Volume per atom, density and transverse speed of sound for crystals of three elements

The table below lists the volume per atom, density and transverse speed of sound of 8 crystals of three elements. All values were calculated with SOGGA in VASP 6.6.1.

| crystal | structure | volume per atom (Å³) | density (g/cm³) | transverse speed of sound (km/s) |
|---|---|---|---|---|
| AgInTe2 | I-42d | 32.575 | 6.09 | 1.5 |
| InAgSe2 | I-42d | 26.980 | 5.86 | 1.5 |
| CaCuBi | half-Heusler | 23.501 | 7.36 | 2.2 |
| LaLuO3 | P-6m2 | 19.532 | 6.15 | 2.5 |
| W2S5O | I4/mmm | 22.499 | 5.02 | 3.0 |
| AgSi2P3 | Cm | 18.886 | 3.77 | 3.3 |
| Y3AlO6 | R3 | 12.388 | 5.22 | 3.7 |
| TeSeO6 | R-3 | 10.542 | 5.96 | 4.4 |

There is a tendency here: a higher transverse speed of sound usually goes along with a smaller volume per atom. W2S5O and LaLuO3 go against this. With 3.0 km/s, W2S5O has the higher transverse speed of sound (for LaLuO3 it is 2.5 km/s), but the volume per atom of W2S5O, 22.499 Å³, is larger than that of LaLuO3, 19.532 Å³. On average, the transverse speed of sound is 3.4 km/s for the 4 crystals that contain oxygen and 2.1 km/s for the remaining ones.